Table of elastic constant C33, density of states near the Fermi level and density for crystals of three elements

The following elastic constant C33, density of states near the Fermi level and density of 11 crystals of three elements were calculated with the unnamed plane-wave code at the r2SCAN level.

```
crystal   structure  C33 (GPa)  DOS within 0.2 eV of the Fermi level (states/eV per atom)  density (g/cm³)
AgRhIr2        P3m1      384.0                                                      0.942           16.742
Zr3CN2       I4/mmm      508.1                                                      0.261            7.001
Sr2Ti2O5     P4/mmm      171.9                                                      0.352            4.972
ZrCoP2       P4/nmm      285.0                                                      0.582            6.171
WMoB           P3m1      538.2                                                      0.380           12.511
AlCuAg2        P3m1      194.8                                                      0.261            8.257
ThPd2Ge2     I4/mmm      200.3                                                      0.424           10.356
AgAuSn2       P-3m1      123.7                                                      0.352            9.711
HfTi2C3       P-3m1      495.5                                                      0.129            7.850
ThBiTe       P4/nmm      122.3                                                      0.464            9.981
TiTaCo6       P-6m2      485.8                                                      0.835           10.583
```

In this set, densities and elastic constants C33 vary without any clear connection.